Calculations with r2SCAN, run in VASP, gave the formation energies of 10 crystals of space group Pm, which are listed in the table. The mean atomic mass was derived from the formula of each crystal rather than calculated.

```
crystal        mean atomic mass (u)  formation energy (eV/atom)
HfTaN                           124                     -1.2379
TaNb3PN3                         67                     -1.0809
Zn4TeSeS2                        67                     -0.7946
Zr2Hf4TiIrSi8                    85                     -0.7498
CoNiPt2Si4                       78                     -0.5996
Ti4W3MoSi8                       66                     -0.3845
ZrNbW2Si4                        83                     -0.3374
Al2AgAu                          90                     -0.2131
Cu3AgP4Se4                       62                     -0.1512
Ge4BiSb3Te10                    119                     -0.0705
```

The formation energy did not follow the mean atomic mass in any clear way across these crystals. It should be kept in mind that calculations of this kind do not establish that every crystal here can be made. Some are known only on paper.